This page collects calculated minimum direct gaps for 11 crystals of space group P4/nmm. The calculations used HSE06 in VASP. The crystal structures were relaxed beforehand with r2SCAN. Mean atomic masses were not calculated. They were taken from the formulas.

```
crystal  mean atomic mass (u)  minimum direct gap (eV)
Al2GaN3                 27.62                     3.87
KLaHfO4                 60.07                     5.12
KMnBi                  101.01                     1.18
CsMnBi                 132.28                     1.17
KMgSb                   61.72                     1.88
RbMnBi                 116.46                     1.06
KLaTiO4                 41.41                     4.22
CaHF                    20.03                     3.83
TiPbN2                  70.77                     1.21
CsMgSb                  92.99                     1.42
KLaGeO4                 44.95                     3.48
```

The minimum direct gap ranges from 1.06 eV for RbMnBi to 5.12 eV for KLaHfO4. The minimum direct gap and the mean atomic mass tend to move in opposite directions. KLaHfO4 breaks the pattern when set beside CaHF. Its minimum direct gap is larger (5.12 eV against 3.83 eV). Its mean atomic mass, however, is higher (60.07 u against 20.03 u).

These results say nothing about whether each crystal can actually be made. Some are known only from calculations.